The table below lists the mean nearest-neighbour distance and surface energy of 12 films that contain sulfur, all calculated with PET-MAD-S 1.6 in UPET.

```
crystal        crystal structure    film  mean nearest-neighbour distance (Å)  surface energy (J/m²)
WPbS4(001)                I4_1/a  11.6 Å                                2.317                   0.13
IrSbS(100)                Pmn2_1   3.8 Å                                2.368                   1.04
Ag2S(100)                   Cmcm   4.7 Å                                2.393                   0.30
TiSnS4(110)                 Imma   7.6 Å                                2.404                   0.44
HfTiS4(010)                 Cmmm   4.2 Å                                2.415                   0.74
Na3AsS4(001)               I-43m  14.0 Å                                2.433                   0.30
Pb2SeS(11-20)               P3m1   4.2 Å                                2.715                   0.22
Pb5Se2S3(100)               Imm2   4.3 Å                                2.732                   0.22
Pb3SeS2(010)                Immm  12.0 Å                                2.748                   0.16
CdPb2S3(100)                Immm   6.0 Å                                2.782                   0.75
LaS(001)               rock salt   5.8 Å                                2.915                   0.66
BaS(110)               rock salt  13.7 Å                                3.092                   0.75
```

- Looking down the surface energy column, the largest value belongs to IrSbS(100) (1.04 J/m²) and the smallest to WPbS4(001) (0.13 J/m²).
- Comparing the mean nearest-neighbour distance and the surface energy column, we find no clear trend between them.
- A mean surface energy of 0.20 J/m² is found for the 3 crystals that contain selenium, and one of 0.57 J/m² for the rest.
- HfTiS4(010) and Na3AsS4(001) have nearly the same mean nearest-neighbour distance (2.415 Å and 2.433 Å), but clearly different surface energies (0.74 J/m² and 0.30 J/m²).